# Point defects in crystals that contain nitrogen: calculated substitution energy, distance to the site's neighbours and change in volume per atom

I ran PBE calculations in VASP for 9 point defects in crystals that contain nitrogen, and the table below gives the substitution energy, distance to the site's neighbours and change in volume per atom that came out of them.

```
crystal     crystal structure                      defect  substitution energy (eV)  mean distance to neighbours (Å)  change in volume (%)
Si3GeSn2N8               Imm2   B-doped, cell of 28 atoms                     2.508                             1.87                  0.35
InN               zinc blende  Mg-doped, cell of 32 atoms                    -0.280                             2.12                 -1.10
Sc5InN6                  Cmmm  Ti-doped, cell of 24 atoms                     0.585                             2.18                 -1.70
GaN               zinc blende  Pb-doped, cell of 54 atoms                     4.242                             2.21                  2.34
HfTi2MoN4                P3m1  Zr-doped, cell of 32 atoms                     0.036                             2.27                  0.23
TaN                   WC type  Zr-doped, cell of 36 atoms                    -0.186                             2.29                  0.72
Zr2HfN3                I4/mmm  Pb-doped, cell of 30 atoms                     6.545                             2.49                  3.27
AlGa2As2N                Imm2  Bi-doped, cell of 30 atoms                     1.696                             2.64                  2.42
KAuC2N2                   R-3  Ba-doped, cell of 36 atoms                    -0.244                             2.82                 -0.61
```

Of all the crystals in the table, Pb-doped Zr2HfN3 has the highest substitution energy, at 6.545 eV, while Mg-doped InN has the lowest, at -0.280 eV. The substitution energy and the change in volume per atom broadly go together here, so that a higher substitution energy usually comes with a larger change in volume per atom. Ti-doped Sc5InN6 and Zr-doped TaN go against the trend. With a substitution energy of 0.585 eV, Ti-doped Sc5InN6 lies above Zr-doped TaN at -0.186 eV, while its change in volume per atom is smaller, at -1.70 % against 0.72 %. The defects are all neutral, and their energies refer to atoms exchanged with the pure elements.